**Table of lattice parameter a and density for crystals of space group P4mm that contain nitrogen**

This table gathers calculated lattice parameter a and density for 6 crystals of space group P4mm that contain nitrogen. The calculations were done in CP2K with PBEsol. Unlike the other columns, the mean atomic mass is not calculated here but taken from the formula.

\begin{tabular}{lrrr}
\hline
crystal & a (Å) & density (g/cm³) & mean atomic mass (u) \\
\hline
Cd2Ni3Pd3N2 & 4.0112 & 9.729 & 74.82 \\
Zn2Ni3Pd3N2 & 3.9371 & 9.006 & 65.41 \\
ScAl2GaN4 & 3.0119 & 4.903 & 28.08 \\
HfRu2MoN2 & 3.0035 & 11.258 & 84.10 \\
ZrRu2MoN2 & 2.9912 & 9.196 & 69.55 \\
TiRu2MoN2 & 2.9821 & 8.823 & 62.33 \\
\hline
\end{tabular}

- The lattice parameter a spans from 2.9821 Å for TiRu2MoN2 to 4.0112 Å for Cd2Ni3Pd3N2.
- Sorting by mean atomic mass leaves the lattice parameter a without a clear pattern.
- The series TiRu2MoN2 2.9821 Å, ZrRu2MoN2 2.9912 Å, HfRu2MoN2 3.0035 Å swaps one element for the next one down its group, and each step raises the lattice parameter a.
- Taking only the 3 crystals that contain molybdenum, we get a mean lattice parameter a of 2.9923 Å. The other crystals give 3.6534 Å.